Below are 10 point defects in crystals that contain silicon with their density of states near the Fermi level and distance to the site's neighbours, as calculated in VASP with PBEsol.

| crystal | crystal structure | defect | DOS within 0.4 eV of the Fermi level (states/eV per atom) | mean distance to neighbours (Å) |
|---|---|---|---|---|
| W3MoSi8 | Cmmm | 6.25% Ge | 0.14 | 2.6399 |
| Si3Ge2C | P3m1 | P-doped, cell of 24 atoms | 0.15 | 2.2799 |
| SiSn | P3m1 | Ge-doped, cell of 24 atoms | 0.17 | 2.5204 |
| PdPt3Si4 | Pm | 8.33% Ni, +1% biaxial strain in the (010) plane | 0.27 | 2.6020 |
| MgSi2B2 | Pnnm | 12.5% N | 0.30 | 1.5533 |
| TaNbSi3C5 | P3m1 | 20% N | 0.31 | 1.9321 |
| WSi2 | I4/mmm | Ni-doped, cell of 27 atoms | 0.32 | 2.5766 |
| TaSiC2 | P3m1 | P-doped, cell of 36 atoms | 0.33 | 2.3620 |
| Mo3Si | Pm-3n | 4.17% W | 0.48 | 2.8279 |
| V2SiC | R-3m | 25% N | 0.93 | 1.9757 |

The distance to the site's neighbours ranges from 1.5533 Å for MgSi2B2 with 12.5% N up to 2.8279 Å for Mo3Si with 4.17% W. For these crystals, knowing the density of states near the Fermi level tells you little about the distance to the site's neighbours.